Using VASP 6.6.1 and PBEsol, we obtained the volume per atom and basal-plane lattice thermal conductivity at 300 K of 10 crystals of space group I-42d, listed in the table that follows.

| crystal | volume per atom (Å³) | basal-plane lattice thermal conductivity at 300 K (W/(m K)) |
|---|---|---|
| MgGeN2 | 11.8 | 58.48 |
| BeGeAs2 | 19.6 | 41.18 |
| MgGeP2 | 21.9 | 15.71 |
| ZnSnP2 | 22.3 | 38.10 |
| MgSiAs2 | 23.4 | 11.83 |
| InCuSe2 | 24.1 | 7.65 |
| Mg2SeS | 24.3 | 10.73 |
| MgGeAs2 | 24.6 | 8.80 |
| Cd2TeSe | 31.1 | 4.75 |
| In2BiAs | 32.7 | 3.86 |

In2BiAs has the largest volume per atom in the table, at 32.7 Å³, and MgGeN2 has the smallest volume per atom, at 11.8 Å³. Broadly, where the volume per atom is larger, the basal-plane lattice thermal conductivity at 300 K is lower.

Compare ZnSnP2 and MgGeP2. ZnSnP2 has the larger volume per atom, 22.3 Å³ against 21.9 Å³, yet the basal-plane lattice thermal conductivity at 300 K of ZnSnP2, at 38.10 W/(m K), is higher than the 15.71 W/(m K) of MgGeP2. The 4 crystals that contain germanium have a mean volume per atom of 19.5 Å³, compared with 26.3 Å³ for the rest. For MgGeP2 and ZnSnP2 the volume per atom is nearly the same, 21.9 Å³ and 22.3 Å³, whereas the basal-plane lattice thermal conductivity at 300 K differs clearly: 15.71 W/(m K) for MgGeP2 and 38.10 W/(m K) for ZnSnP2.